### Table of density and mean nearest-neighbour distance for crystals that contain strontium

The table lists the density and mean nearest-neighbour distance of 17 crystals that contain strontium, calculated with SevenNet-l3i5 in SevenNet. Only the mean atomic mass is taken directly from the formula.

| crystal | structure | density (g/cm³) | mean nearest-neighbour distance (Å) | mean atomic mass (u) |
|---|---|---|---|---|
| SrSi | Cmcm | 3.449 | 2.878 | 58 |
| Sr2VSbO6 | Pm | 4.540 | 2.009 | 44 |
| Sr2ScVO6 | I4/m | 4.823 | 2.076 | 37 |
| SrTiO3 | Imma | 4.975 | 2.107 | 37 |
| Sr2MgMoO6 | Fm-3m | 5.076 | 2.131 | 39 |
| BaSrTiO4 | I4mm | 5.349 | 2.182 | 48 |
| SrNbO3 | cubic perovskite | 5.543 | 2.215 | 46 |
| Sr2ZrSnO6 | Pmm2 | 5.555 | 2.202 | 48 |
| Sr2TiSnO6 | P4/mcc | 5.591 | 2.124 | 44 |
| Sr2ZrSnO6 | P4/mbm | 5.673 | 2.197 | 48 |
| SrSnO3 | Imma | 6.127 | 2.172 | 51 |
| Sr2TiPbO6 | P4/mmm | 6.268 | 2.162 | 53 |
| Sr2ZrHfO6 | P4/mcc | 6.346 | 2.200 | 54 |
| SrNi2As2 | I4/mmm | 6.536 | 2.560 | 71 |
| Sr2RuBiO6 | P4/mmm | 6.573 | 2.199 | 58 |
| Sr2CoWO6 | I4/m | 6.596 | 2.099 | 51 |
| SrTl | CsCl type | 6.964 | 3.563 | 146 |

Crystals with a larger mean nearest-neighbour distance tend to have a higher mean atomic mass as well. A counterexample is SrNbO3, whose mean nearest-neighbour distance of 2.215 Å is larger than the 2.162 Å of Sr2TiPbO6, while its mean atomic mass, 46 u, is lower than the 53 u found for Sr2TiPbO6. Of the crystals listed, SrTl has the largest mean nearest-neighbour distance, at 3.563 Å, and Sr2VSbO6 the smallest mean nearest-neighbour distance, at 2.009 Å.